# Lattice parameter a and effective hole mass for a set of crystals with the zinc-blende structure

For 13 crystals with the zinc-blende structure, the table gives the lattice parameter a and effective hole mass as obtained from MS2 calculations carried out with GPAW.

| crystal | a (Å) | hole mass (mₑ) |
|---|---|---|
| BN | 3.60 | 0.522 |
| CdSe | 6.11 | 0.216 |
| AlSb | 6.16 | 0.225 |
| ZnTe | 6.06 | 0.212 |
| AlP | 5.47 | 0.385 |
| BeTe | 5.62 | 0.303 |
| GaSb | 6.11 | 0.062 |
| CdTe | 6.49 | 0.190 |
| BAs | 4.78 | 0.259 |
| ZnSe | 5.65 | 0.267 |
| BeSe | 5.15 | 0.387 |
| GaN | 4.56 | 0.306 |
| AlAs | 5.69 | 0.284 |

Of the crystals listed, BN has the largest effective hole mass, 0.522 mₑ, and GaSb the smallest, 0.062 mₑ. As a rule, though not always, a crystal with a larger lattice parameter a has a smaller effective hole mass. BeTe and BAs show that the rule can fail. The lattice parameter a is larger for BeTe (5.62 Å) than for BAs (4.78 Å), whereas the effective hole mass is larger for BeTe (0.303 mₑ) than for BAs (0.259 mₑ). A further exception is found for AlSb and ZnTe. The lattice parameter a of AlSb is larger (6.16 Å against 6.06 Å), yet its effective hole mass is larger (0.225 mₑ against 0.212 mₑ). The series AlP 0.385 mₑ, AlAs 0.284 mₑ, AlSb 0.225 mₑ replaces a single element by the next one down its group, and each step lowers the effective hole mass.